### Computed formation energy, density and volume per atom of crystals that contain tin

Below are the formation energy, density and volume per atom of 8 crystals that contain tin. None of these numbers are measured. They come from MACE-MPA-0 calculations done in MACE.

| crystal | formation energy (eV/atom) | density (g/cm³) | volume per atom (Å³) |
|---|---|---|---|
| In3Ni3Sn2 (Pmm2) | 0.043 | 7.559 | 20.8 |
| CrSn2 (P6_422) | 0.330 | 7.294 | 22.0 |
| La2ZnSnO6 (P4/mmm) | −2.496 | 6.999 | 13.2 |
| Ti5Sn3 (P6_3/mcm) | −0.353 | 6.432 | 19.2 |
| Zn2CdSnO4 (P4mm) | −1.129 | 5.480 | 16.1 |
| ScInSiSnO7 (P1) | −2.475 | 4.688 | 13.5 |
| Na8Ti3SnO12 (C2) | −2.357 | 3.767 | 11.7 |
| TiSnO4 (F-43m) | −2.313 | 2.328 | 27.4 |

If you compare formation energies and volumes per atom, the crystals with the higher formation energies mostly also have the larger volumes per atom. The trend does not hold everywhere. In3Ni3Sn2 has a higher formation energy than TiSnO4 (0.043 eV/atom vs. −2.313 eV/atom), and still its volume per atom (20.8 Å³) is smaller than that of TiSnO4 (27.4 Å³). Compare Na8Ti3SnO12 with TiSnO4: the formation energy is −2.357 eV/atom versus −2.313 eV/atom, nearly equal, but the volume per atom is 11.7 Å³ versus 27.4 Å³. Of all the entries, TiSnO4 comes out with the largest volume per atom (27.4 Å³) and Na8Ti3SnO12 with the smallest (11.7 Å³).